**Films with (11-20) faces with their calculated ionisation energy, minimum direct gap and electron affinity**

For each of 13 films with (11-20) faces, the table shows the ionisation energy, minimum direct gap and electron affinity. These figures were computed with PBEsol+D3, using GPAW. Before these calculations, the structures had been relaxed with PBEsol.

```
crystal            crystal structure    film  ionisation energy (eV)  minimum direct gap (eV)  electron affinity (eV)
Bi2TeSe(11-20)                  R-3m   4.7 Å                    4.23                    0.243                    4.04
Ga2InP3(11-20)                  P3m1   7.9 Å                    5.35                    1.551                    4.13
BeO(11-20)                  wurtzite   5.4 Å                    7.14                    6.484                    0.66
MgZnNF(11-20)                  P-6m2   5.3 Å                    4.59                    1.532                    3.21
Al2InAsP2(11-20)                P3m1  10.0 Å                    5.44                    1.146                    4.52
AlGaPN(11-20)                   P3m1   7.0 Å                    5.36                    1.088                    4.27
In2SbAs(11-20)                   R3m   4.5 Å                    4.86                    1.588                    3.53
Cd2PI(11-20)                    P3m1   6.5 Å                    5.41                    1.534                    3.88
Zn2Cd2TeS3(11-20)               P3m1  10.1 Å                    5.19                    1.191                    4.00
Al2PN(11-20)                    P3m1   6.9 Å                    5.31                    1.481                    3.82
Ga3SbAsP(11-20)                 P3m1   4.1 Å                    5.11                    1.738                    3.58
SnGeSiC(11-20)                  P3m1   7.4 Å                    4.61                    0.269                    4.34
In2BAs3(11-20)                  P3m1   4.0 Å                    5.15                    1.428                    3.72
```

The minimum direct gap ranges from 0.243 eV for Bi2TeSe(11-20) to 6.484 eV for BeO(11-20). Where the electron affinity is larger, the minimum direct gap is mostly smaller. Not every crystal fits. Ga2InP3(11-20) has the larger electron affinity (4.13 eV, against 3.72 eV for In2BAs3(11-20)) but the larger minimum direct gap (1.551 eV, against 1.428 eV).